Here are the formation energy, band gap and volume per atom of 16 crystals that contain magnesium, as obtained from PBE calculations with GPAW 26.7.0. Keep in mind that PBE usually gives band gaps smaller than the measured values.

<table>
<tr><th>crystal</th><th>formation energy (eV/atom)</th><th>band gap (eV)</th><th>volume per atom (Å³)</th></tr>
<tr><td>MgSiO3 (R-3)</td><td>-2.650</td><td>5.85</td><td>9.120</td></tr>
<tr><td>MgCu2Te2 (P-4m2)</td><td>-0.273</td><td>0.00</td><td>24.433</td></tr>
<tr><td>LiMgP (P4/nmm)</td><td>-0.651</td><td>1.54</td><td>18.969</td></tr>
<tr><td>MgHfZnSe4 (C2/m)</td><td>-0.980</td><td>1.02</td><td>24.191</td></tr>
<tr><td>MgMnAs2 (R3m)</td><td>-0.032</td><td>0.00</td><td>24.253</td></tr>
<tr><td>Li4Mg8GaAg3 (Pm-3m)</td><td>-0.221</td><td>0.00</td><td>18.619</td></tr>
<tr><td>MgSc (CsCl type)</td><td>-0.039</td><td>0.00</td><td>23.246</td></tr>
<tr><td>Mg4SiSn3N8 (P3m1)</td><td>-0.363</td><td>0.00</td><td>13.467</td></tr>
<tr><td>Li2Mg3As2S (P4/mmm)</td><td>-0.760</td><td>0.00</td><td>18.183</td></tr>
<tr><td>MgZn3TeSe2S (Pm)</td><td>-0.742</td><td>0.61</td><td>24.936</td></tr>
<tr><td>Mg2Ge2AsP3 (C2)</td><td>-0.319</td><td>1.32</td><td>23.304</td></tr>
<tr><td>Mg2H3F (Imma)</td><td>-0.997</td><td>4.41</td><td>10.568</td></tr>
<tr><td>LaLuMgO4 (I4mm)</td><td>-3.022</td><td>2.98</td><td>12.909</td></tr>
<tr><td>CaMg3F8 (Pm-3m)</td><td>-3.456</td><td>6.10</td><td>11.299</td></tr>
<tr><td>MgInHC (P4/mmm)</td><td>0.538</td><td>0.00</td><td>12.899</td></tr>
<tr><td>MgZnAl4O8 (F-43m)</td><td>-2.756</td><td>4.31</td><td>9.802</td></tr>
</table>

The extremes of the formation energy are MgInHC at 0.538 eV/atom and CaMg3F8 at -3.456 eV/atom. The formation energy and the band gap tend to move in opposite directions in this table. Mg2Ge2AsP3 has a higher formation energy than Li2Mg3As2S (-0.319 eV/atom vs. -0.760 eV/atom), yet the band gap of Mg2Ge2AsP3 is larger: 1.32 eV vs. 0.00 eV.